The 11 crystals of space group I4/mcm in this table are compared by maximum instantaneous d-shell moment and maximum lasting d-shell moment. The calculations used PBEsol+DMFT and were run in w2dynamics 1.1.5 on the bands of Quantum ESPRESSO 7.5. Before these calculations, the structures had been relaxed with a different method, PBEsol. The DMFT results are for the paramagnetic state at 600 K. The mean atomic mass is not a calculated result. It follows directly from the chemical formula.

\begin{tabular}{lrrr}
\hline
crystal & max. instantaneous moment of a d shell (μB) & mean atomic mass (u) & max. lasting moment of a d shell (μB) \\
\hline
In2Rh & 1.14 & 110.85 & 0.0 \\
CoGe2 & 1.37 & 68.06 & 0.1 \\
In2Co & 1.40 & 96.19 & 0.2 \\
Mn2B & 1.97 & 40.23 & 0.4 \\
SrMoO3 & 1.75 & 46.31 & 0.5 \\
Mn2C & 2.00 & 40.63 & 0.5 \\
CaMoO3 & 1.79 & 36.80 & 0.6 \\
FeGe2 & 1.83 & 67.03 & 0.8 \\
Fe2B & 1.93 & 40.83 & 0.9 \\
MnGe2 & 2.19 & 66.73 & 1.2 \\
FeBi2 & 2.46 & 157.93 & 2.1 \\
\hline
\end{tabular}

Crystals with a larger maximum instantaneous d-shell moment tend to have a larger maximum lasting d-shell moment. The tendency does not hold for Mn2B and CaMoO3. The maximum instantaneous d-shell moment of Mn2B, 1.97 μB, is larger than that of CaMoO3, 1.79 μB, but its maximum lasting d-shell moment, 0.4 μB, is smaller than the 0.6 μB of CaMoO3. The 3 crystals that contain iron have a mean maximum lasting d-shell moment of 1.3 μB. For the others the mean is 0.4 μB. Of the crystals listed, FeBi2 has the largest maximum lasting d-shell moment, 2.1 μB, and In2Rh has the smallest, 0.0 μB.